For 9 crystals that contain potassium we have calculated the c-axis lattice thermal conductivity at 300 K and minimum optical phonon frequency with r2SCAN, and the runs were done in VASP. The results are tabulated below.

| crystal | structure | c-axis lattice thermal conductivity at 300 K (W/(m K)) | min. optical phonon at Γ (cm⁻¹) |
|---|---|---|---|
| KAlC2O6 | R-3 | 1.8 | 131.2 |
| KIrS2 | P-3m1 | 4.0 | 102.9 |
| KCdP | P4/nmm | 1.6 | 88.0 |
| K2Mg2SbP | P4mm | 1.4 | 87.1 |
| KMgSb | P4/nmm | 1.6 | 79.4 |
| KBiTe2 | R-3m | 1.1 | 59.5 |
| K6SeS2 | I4/mmm | 2.0 | 57.6 |
| KAs4IO6 | P6/mmm | 0.4 | 42.4 |
| KAs4BrO6 | P6/mmm | 0.5 | 33.5 |

For minimum optical phonon frequency, the extremes are KAlC2O6 at 131.2 cm⁻¹ and KAs4BrO6 at 33.5 cm⁻¹, the former being the highest and the latter the lowest in the set. Where the minimum optical phonon frequency is higher, the c-axis lattice thermal conductivity at 300 K is mostly higher as well, though not in every case. It does not hold for K2Mg2SbP against K6SeS2: minimum optical phonon frequency 87.1 cm⁻¹ against 57.6 cm⁻¹, but c-axis lattice thermal conductivity at 300 K 1.4 W/(m K) against 2.0 W/(m K), so the c-axis lattice thermal conductivity at 300 K of K2Mg2SbP is lower.